Table of mean nearest-neighbour distance and formation energy, calculated with MACE-MPA-0 in MACE, covering 18 crystals of space group Immm. The column of mean atomic mass was worked out from the formulae, not calculated.

| crystal | mean nearest-neighbour distance (Å) | formation energy (eV/atom) | mean atomic mass (u) |
|---|---|---|---|
| Ti2TaNbO8 | 2.01 | -2.958 | 41 |
| HfSi3O8 | 1.82 | -2.881 | 33 |
| TiSi3O8 | 1.80 | -2.832 | 22 |
| ZrSi3O8 | 1.82 | -2.795 | 25 |
| TiNb3O8 | 2.01 | -2.738 | 38 |
| Mg2ZnO3 | 2.12 | -2.372 | 27 |
| TaBi2SbO8 | 2.06 | -1.865 | 71 |
| ZrHf4N5 | 2.25 | -1.805 | 88 |
| NaLi5MnCl8 | 2.58 | -1.769 | 26 |
| Lu2Al3N5 | 2.11 | -1.317 | 50 |
| Nb2VN3 | 2.14 | -0.932 | 46 |
| Cd2CuO3 | 2.07 | -0.922 | 56 |
| Ta2NbC3 | 2.23 | -0.612 | 82 |
| VW2Si6 | 2.58 | -0.389 | 65 |
| CoPd2Si6 | 2.37 | -0.278 | 49 |
| HgPb2Te3 | 3.17 | -0.272 | 166 |
| Fe2Ni5 | 2.49 | -0.043 | 58 |
| Mn2Ni5 | 2.50 | -0.027 | 58 |

Range of mean nearest-neighbour distance: from 1.80 Å for TiSi3O8 up to 3.17 Å for HgPb2Te3. In crystals whose formation energy is higher, the mean nearest-neighbour distance is mostly larger. Cd2CuO3 goes against this: its formation energy is higher than that of ZrHf4N5 (-0.922 eV/atom against -1.805 eV/atom), yet its mean nearest-neighbour distance of 2.07 Å is smaller than the 2.25 Å of ZrHf4N5.